For each of 13 crystals that contain carbon, the table gives density of states near the Fermi level, volume per atom and bulk modulus. These are HSE06 results obtained with the unnamed plane-wave code.

```
crystal	structure	DOS within 0.2 eV of the Fermi level (states/eV per atom)	volume per atom (Å³)	bulk modulus (GPa)
TaC	rock salt	0.258	11.01	352.6
ZrTa3C4	Pmmm	0.266	11.40	321.2
HfTi3CN3	Pm-3m	0.300	10.11	294.1
ZrTaC2	R-3m	0.233	11.85	293.8
Nb6CN2	P-31m	0.273	13.41	280.1
Ni6Cu2C	Fm-3m	0.321	10.32	196.4
HfTa2SiC4	P3m1	0.420	13.47	195.4
Zn2Ni6C	Fm-3m	0.098	10.54	192.9
ZrTa2SiC4	P3m1	0.459	13.56	190.8
Zr3C2	P-3m1	0.433	15.54	150.6
Y2C	R-3m	0.567	23.06	69.1
Mg2Sc6C	Fm-3m	0.541	21.90	63.4
Gd2C	R-3m	0.383	23.95	50.6
```

In most cases, the larger the volume per atom, the lower the bulk modulus. Compare ZrTa3C4 and Ni6Cu2C: volume per atom 11.40 Å³ against 10.32 Å³, bulk modulus 321.2 GPa against 196.4 GPa. Here the larger volume per atom comes with a bulk modulus that is higher.

The same departure occurs for ZrTaC2 relative to Zn2Ni6C: with volume per atom at 11.85 Å³ against 10.54 Å³, the bulk modulus of ZrTaC2 is higher, at 293.8 GPa against 192.9 GPa. Bulk modulus: maximum 352.6 GPa (TaC), minimum 50.6 GPa (Gd2C). Some of these crystals exist only on paper. The calculations do not show whether each can be made.